### Calculated minimum direct gap and volume per atom of crystals of space group I-4

r2SCAN calculations in the unnamed plane-wave code give the minimum direct gap and volume per atom of the 12 crystals of space group I-4 listed here. Mean atomic masses are taken from the formulas, not from the calculations.

```
crystal      minimum direct gap (eV)  volume per atom (Å³)  mean atomic mass (u)
CuAgHgSiTe4                    0.189                  29.7                 113.8
ZnAu2SiSe4                     0.269                  23.7                 100.4
TlCu2BSe4                      0.225                  21.1                  82.3
GaAgSiSe4                      2.345                  25.5                  74.5
GaCu2BSe4                      1.291                  19.3                  65.4
BeCdSn2P4                      1.180                  22.5                  60.3
LiAuRe2O8                      1.600                  13.4                  58.7
NaCuRe2O8                      2.090                  14.7                  48.9
AlGaIn2N4                      1.345                  13.0                  47.8
HfTiGe2O8                      3.060                   9.9                  41.6
Zn4SiGeO8                      3.090                  11.7                  35.0
ScPO4                          5.792                  21.7                  23.3
```

The minimum direct gap is largest for ScPO4 and smallest for CuAgHgSiTe4, at 5.792 eV and 0.189 eV. Mean atomic mass and minimum direct gap tend to move in opposite directions, a higher mean atomic mass mostly paired with a smaller minimum direct gap. Against this tendency, GaAgSiSe4 has a higher mean atomic mass than AlGaIn2N4 (74.5 u against 47.8 u) and yet a larger minimum direct gap (2.345 eV against 1.345 eV). The mean minimum direct gap is 3.126 eV among the 5 crystals that contain oxygen and 0.978 eV among the rest.